Calculated values of Poisson's ratio, volume per atom and Young's modulus across crystals of space group P-6m2

The table below lists the calculated Poisson's ratio, volume per atom and Young's modulus of 8 crystals of space group P-6m2. All values were obtained with PBE+D3(BJ) in the unnamed plane-wave code.

```
crystal,Poisson's ratio,volume per atom (Å³),Young's modulus (GPa)
GaTlS2,0.269,24.5,41.8
Ga4Te3Se,0.242,28.6,42.5
ReTeS,0.313,20.2,56.9
ZrMoS4,0.302,19.3,61.2
NbReS4,0.235,17.8,67.8
W2TeSe3,0.187,20.9,105.1
WMoSe2S2,0.199,18.5,109.7
AlBPN,0.252,14.1,125.1
```

The largest volume per atom in the table belongs to Ga4Te3Se (28.6 Å³), and the smallest belongs to AlBPN (14.1 Å³). There is a broad tendency for the volume per atom to be smaller in crystals whose Young's modulus is higher.

An exception is W2TeSe3: its Young's modulus is higher than that of ZrMoS4 (105.1 GPa against 61.2 GPa), yet its volume per atom is larger (20.9 Å³ against 19.3 Å³). The 3 crystals that contain tellurium have a mean volume per atom of 23.2 Å³, while the others average 18.8 Å³.